## Density and volume per atom for a set of crystals of space group P6_3/mmc that contain antimony

This section collects density and volume per atom for 10 crystals of space group P6_3/mmc that contain antimony. The values are results of r2SCAN calculations carried out with GPAW 26.7.0. Note on the table: the mean atomic mass follows from the formula and is not an output of the calculations.

```
crystal  density (g/cm³)  volume per atom (Å³)  mean atomic mass (u)
PtSb               10.70                  24.6                158.42
Ag3Sb               8.76                  21.1                111.34
InBiSb              8.36                  29.5                148.52
PdSb                7.69                  24.6                114.09
NiSb                7.23                  20.7                 90.23
BaCuSb              6.08                  29.4                107.55
CaCuSb              5.33                  23.4                 75.13
TiSb                5.29                  26.6                 84.81
NaBeSb              3.69                  23.1                 51.25
Li3Sb               2.98                  19.9                 35.65
```

When the crystals are compared pairwise, the one with the higher density mostly has the higher mean atomic mass too. Against this trend, Ag3Sb has a higher density than InBiSb (8.76 g/cm³ versus 8.36 g/cm³), and still the mean atomic mass of Ag3Sb is lower: 111.34 u against 148.52 u. Although the atoms of InBiSb are heavier than those of Ag3Sb, InBiSb is the less dense of the two. This follows from the volume per atom, which is 29.5 Å³ for InBiSb and 21.1 Å³ for Ag3Sb. Since density is mean atomic mass over volume per atom, the larger volume outweighs the heavier atoms.